Crystals that contain silver: mean nearest-neighbour distance and density

PET-OMat-S calculations performed in UPET 0.3.1 provide the mean nearest-neighbour distance and density of the 10 crystals that contain silver collected here. Of the quantities in the table, the mean atomic mass alone is fixed by the formula and is not a calculated result.

```
crystal            mean nearest-neighbour distance (Å)  mean atomic mass (u)  density (g/cm³)
K2FeAgH6 (P4/mmm)                                 1.93                 24.80             3.34
Rb2InAgF6 (Fm-3m)                                 2.36                 50.76             4.49
Al3Co2Ag (P2/m)                                   2.48                 51.11             6.28
NiAgPCl (R3m)                                     2.37                 58.25             5.57
AgPSe (Pnma)                                      2.32                 72.61             5.15
TaAgS3 (Cmcm)                                     2.50                 77.00             6.78
CsAg3O2 (P-3m1)                                   2.35                 81.42             4.90
AgBiO2 (R-3m)                                     2.16                 87.21             7.66
Sc2Nb2AgAu (P1)                                   2.88                 96.76             8.23
Ag3Sb (Pmmn)                                      2.99                111.34             9.33
```

A higher density is, for most entries, accompanied by a larger mean nearest-neighbour distance. AgBiO2 and Rb2InAgF6 run counter to this tendency. With 7.66 g/cm³, AgBiO2 has a higher density than Rb2InAgF6 with 4.49 g/cm³, but a smaller mean nearest-neighbour distance: 2.16 Å compared with 2.36 Å. The mean nearest-neighbour distance ranges from 1.93 Å for K2FeAgH6 to 2.99 Å for Ag3Sb.